The table lists formation energy and volume per atom for 12 crystals of space group Pmm2 that contain carbon, calculated with PBE in CP2K 2026.2.

\begin{tabular}{lrr}
\hline
crystal & formation energy (eV/atom) & volume per atom (Å³) \\
\hline
NbCrSiC & -0.005 & 12.43 \\
VGeSnC & 0.578 & 19.40 \\
CaGeCS & -0.081 & 20.31 \\
ZrWC2 & -0.089 & 11.92 \\
HfWC2 & -0.140 & 11.65 \\
Si3Ge3PbC & 0.355 & 20.27 \\
Si2Ge3SnPbC & 0.357 & 23.39 \\
ZrTaC2 & -0.210 & 12.45 \\
VWC2 & -0.171 & 9.92 \\
ZrVSnC & 0.629 & 19.20 \\
Si5Ge2C5 & 0.461 & 12.51 \\
TaWC2 & -0.260 & 10.95 \\
\hline
\end{tabular}

Volume per atom is largest for Si2Ge3SnPbC (23.39 Å³) and smallest for VWC2 (9.92 Å³). A higher formation energy generally goes with a larger volume per atom here, though not in every case.

Si5Ge2C5 and CaGeCS go against this: Si5Ge2C5 has the higher formation energy (0.461 eV/atom against -0.081 eV/atom) but the smaller volume per atom (12.51 Å³ against 20.31 Å³). Crystals that contain tin (3 of them) average 20.66 Å³ in volume per atom. The others average 13.60 Å³.